The following table gives calculated maximum atomic spin moments for 18 crystals that contain cobalt. The calculations used PBEsol as implemented in GPAW. The geometries used here come from an earlier relaxation with PBE. Mean atomic masses in the table follow from the formulas and are not outputs of the calculations.

| crystal | structure | mean atomic mass (u) | max. spin moment of an atom (μB) |
|---|---|---|---|
| Al5CoPt3Ru | Amm2 | 88.02 | 0.205 |
| CoNiPd2 | P-6m2 | 82.62 | 1.998 |
| Fe2Co2NiPt | P4mm | 80.55 | 2.790 |
| Fe9CoPt2 | P4/mmm | 79.31 | 2.815 |
| InCo2Cu | P3m1 | 74.06 | 1.790 |
| FeCoNiPd | P31m | 69.97 | 2.886 |
| CoNiCu2 | P2/m | 61.18 | 1.668 |
| Co3NiCu2 | Cm | 60.43 | 1.692 |
| Mn3Co4WP4 | Pm | 59.02 | 2.770 |
| Fe2Co7Ni | P3m1 | 58.29 | 2.348 |
| FeCo3 | Cu3Au type | 58.16 | 2.584 |
| Fe2CoNi | P4/mmm | 57.33 | 2.571 |
| Fe3CoNi2 | C2/m | 57.31 | 2.606 |
| ScCo2 | cubic Laves | 54.27 | 1.087 |
| ZnCo3C | Pm-3m | 50.84 | 0.364 |
| CoGe2TeO6 | Fm-3m | 42.78 | 2.496 |
| Co4B3 | C2/c | 38.31 | 0.275 |
| CoO | Cmc2_1 | 37.47 | 2.075 |

Across the table, the maximum atomic spin moment and the mean atomic mass vary without a recognizable connection. A mean maximum atomic spin moment of 2.657 μB applies to the 7 crystals that contain iron, while the rest average 1.493 μB.

Of all entries, the largest maximum atomic spin moment belongs to FeCoNiPd (2.886 μB) and the smallest maximum atomic spin moment to Al5CoPt3Ru (0.205 μB). Although their maximum atomic spin moment is almost equal (2.815 μB for Fe9CoPt2, 2.770 μB for Mn3Co4WP4), the two crystals differ markedly in mean atomic mass, with 79.31 u and 59.02 u.